# Chlorine-doped crystals that contain oxygen: gap between filled and empty levels and maximum atomic spin moment

Listed are 7 chlorine-doped crystals that contain oxygen with their gap between filled and empty levels and maximum atomic spin moment, as calculated with r2SCAN in the unnamed plane-wave code. The underlying structures come from a prior relaxation with PBEsol.

| crystal | crystal structure | defect | gap between filled and empty levels (eV) | max. spin moment of an atom (μB) |
|---|---|---|---|---|
| Hf2TiVO8 | Pm | Cl-doped, cell of 24 atoms | 0.77 | 1.2 |
| NbVO5 | Cc | Cl-doped, cell of 28 atoms | 0.74 | 0.6 |
| TiSiO4 | P2 | Cl-doped, cell of 36 atoms | 0.59 | 0.3 |
| TaAlO4 | C2/m | Cl-doped, cell of 36 atoms | 0.43 | 0.2 |
| Li7BiO6 | R3 | Cl-doped, cell of 28 atoms | 0.30 | 0.2 |
| NiS2O8 | R3 | Cl-doped, cell of 33 atoms | 0.20 | 1.1 |
| Ni3TeO6 | R3 | Cl-doped, cell of 40 atoms | 0.00 | 1.6 |

In this set, the gap between filled and empty levels does not follow the maximum atomic spin moment in any clear way. Of the crystals listed, Cl-doped Hf2TiVO8 has the largest gap between filled and empty levels (0.77 eV) and Cl-doped Ni3TeO6 the smallest gap between filled and empty levels (0.00 eV).